For 15 crystals of space group I4/m that contain oxygen, the band gap and volume per atom were calculated at the HSE06 level using the unnamed code. The results are collected in the following table. The mean atomic mass follows from the formula alone and is not computed.

| crystal | band gap (eV) | mean atomic mass (u) | volume per atom (Å³) |
|---|---|---|---|
| Ba4PbO5 | 3.07 | 83.7 | 20.4 |
| Ba4CdO5 | 3.48 | 74.2 | 19.4 |
| Ba4SrO5 | 3.47 | 71.7 | 20.3 |
| Ba4CaO5 | 3.52 | 66.9 | 19.7 |
| Ba4MgO5 | 3.62 | 65.4 | 18.7 |
| Ba2AgSbO6 | 2.07 | 60.0 | 14.5 |
| Sr2ZnWO6 | 4.71 | 52.0 | 12.5 |
| Sr2TiPtO6 | 2.64 | 51.4 | 12.0 |
| Sr2AgSbO6 | 2.23 | 50.1 | 13.4 |
| Sr4CaO5 | 4.88 | 47.1 | 16.5 |
| Ca2ZnWO6 | 4.72 | 42.5 | 11.8 |
| Ca2TiPtO6 | 2.58 | 41.9 | 11.3 |
| Sr2LiRuO6 | 0.00 | 37.9 | 11.9 |
| Ca2LiRuO6 | 0.00 | 28.4 | 11.0 |
| Mg4VO5 | 2.72 | 22.8 | 9.5 |

The volume per atom is largest for Ba4PbO5 and smallest for Mg4VO5, at 20.4 Å³ and 9.5 Å³ respectively. In general, the higher the mean atomic mass, the larger the volume per atom, although the trend is not strict.

Compare Sr2ZnWO6 and Sr4CaO5: the mean atomic mass is 52.0 u for Sr2ZnWO6 and 47.1 u for Sr4CaO5, so Sr2ZnWO6 has the higher mean atomic mass. Its volume per atom, however, is smaller: 12.5 Å³ against 16.5 Å³. Consider Ba4MgO5 18.7 Å³, Ba4CaO5 19.7 Å³, Ba4SrO5 20.3 Å³. Only one element is exchanged, each time for the next one down the group, and the volume per atom rises every time. Averaged over the 6 crystals that contain barium, the volume per atom is 18.8 Å³, compared with 12.2 Å³ for the remaining crystals.